Band gaps of crystals of space group P6_3/mmc that contain oxygen

For 6 crystals of space group P6_3/mmc that contain oxygen, we calculated the band gaps with PBE in GPAW, and the results are collected in the table below. For the geometries, we relied on an earlier relaxation with PBEsol. Mean atomic masses were taken from the formulas and are not results of the calculations.

```json
[
  {"crystal": "TiO2", "mean atomic mass (u)": 27, "band gap (eV)": 3.372},
  {"crystal": "AlCuO2", "mean atomic mass (u)": 31, "band gap (eV)": 1.973},
  {"crystal": "YScO3", "mean atomic mass (u)": 36, "band gap (eV)": 3.273},
  {"crystal": "AlInO3", "mean atomic mass (u)": 38, "band gap (eV)": 2.389},
  {"crystal": "SnO2", "mean atomic mass (u)": 50, "band gap (eV)": 1.668},
  {"crystal": "InAgO2", "mean atomic mass (u)": 64, "band gap (eV)": 0.311}
]
```

- Among the crystals listed, the largest band gap is found for TiO2, at 3.372 eV, while InAgO2 has the smallest, at 0.311 eV.
- Across the table, band gap and mean atomic mass broadly move in opposite directions.
- One departure from this trend involves YScO3 and AlCuO2: although the band gap of YScO3 is larger (3.273 eV versus 1.973 eV), its mean atomic mass, 36 u, is higher than that of AlCuO2, 31 u.